We calculate the density and volume per atom of 18 crystals that contain titanium with PET-OMat-S, using UPET, and collect the results in the table below. Note the difference in origin: the calculations give the other values, while the formula gives the mean atomic mass.

| crystal | mean atomic mass (u) | density (g/cm³) | volume per atom (Å³) |
|---|---|---|---|
| TiMo3N4 (Pm-3m) | 48.97 | 8.12 | 10.020 |
| TiCr2Mo (Heusler) | 61.95 | 7.53 | 13.666 |
| Zr2TiNbSi4 (Pmm2) | 54.45 | 5.39 | 16.776 |
| TiTaSi2 (Pmm2) | 71.25 | 7.67 | 15.421 |
| TiCrCN (R3m) | 31.47 | 5.56 | 9.404 |
| TiTa (CsCl type) | 114.41 | 10.84 | 17.532 |
| Ti3MoN2 (C222_1) | 44.59 | 5.91 | 12.529 |
| Ti3VSi4 (Pm) | 38.36 | 4.40 | 14.468 |
| TiSi5N8 (I-4) | 21.45 | 3.47 | 10.280 |
| TiSbO3 (P4mm) | 43.52 | 5.34 | 13.527 |
| TiSi7C8 (P3m1) | 21.28 | 3.26 | 10.841 |
| TiMoSi (P-62m) | 57.30 | 6.28 | 15.162 |
| TiNb (R-3m) | 70.39 | 6.45 | 18.115 |
| Hf2TiGeO8 (P-4m2) | 50.46 | 7.74 | 10.822 |
| Ti2PBr (P-6m2) | 51.65 | 4.96 | 17.277 |
| TiTa2C3 (P-3m1) | 74.30 | 11.30 | 10.916 |
| Ti2CuRu (P4mm) | 65.09 | 7.40 | 14.610 |
| HfTiV2O8 (P1) | 38.02 | 5.70 | 11.076 |

The density ranges from 3.26 g/cm³ for TiSi7C8 up to 11.30 g/cm³ for TiTa2C3. As the mean atomic mass rises, the density tends to rise too. TiNb does not fit this tendency: its mean atomic mass is higher than that of TiMo3N4 (70.39 u against 48.97 u), yet its density is lower, 6.45 g/cm³ against 8.12 g/cm³. The larger volume per atom of TiNb explains why it is less dense than TiMo3N4 despite its heavier atoms. Each atom of TiNb occupies 18.115 Å³, compared with 10.020 Å³ in TiMo3N4. You find a further exception in Ti2PBr and HfTiV2O8. Although Ti2PBr has the higher mean atomic mass, 51.65 u compared with 38.02 u for HfTiV2O8, its density of 4.96 g/cm³ is lower than the 5.70 g/cm³ of HfTiV2O8. Ti2PBr carries the heavier atoms, yet HfTiV2O8 is the denser crystal. This follows from the space each atom takes: 17.277 Å³ in Ti2PBr against 11.076 Å³ in HfTiV2O8. Not every crystal here is known to exist. Calculations of this kind do not show which ones can be made.